## Crystals that contain tin: band gap and effective electron mass

Here you will find 11 crystals that contain tin, each with its band gap and effective electron mass as calculated in SIESTA at the LDA level. The structures used here come from an earlier relaxation with r2SCAN.

| crystal | structure | band gap (eV) | electron mass (mₑ) |
|---|---|---|---|
| Zn5SnTe6 | P3m1 | 0.353 | 0.689 |
| TiSn3S8 | R-3m | 0.390 | 0.621 |
| Zr2SnPbO6 | Pmm2 | 1.477 | 0.371 |
| CdGe2SnO7 | C2 | 1.812 | 0.235 |
| Si3GeSn2N8 | Pm | 1.884 | 0.349 |
| Tl2SnCl6 | Fm-3m | 2.138 | 0.441 |
| WSnO5 | C2 | 2.183 | 1.206 |
| Cs3TlSn2Cl12 | P-4m2 | 2.348 | 0.534 |
| BaSrHfSnO6 | R-3m | 2.764 | 0.358 |
| SnSiO4 | C222_1 | 2.947 | 0.544 |
| Mg2SnF6 | P-62m | 3.925 | 0.599 |

The effective electron mass and the band gap vary largely independently of each other across the table.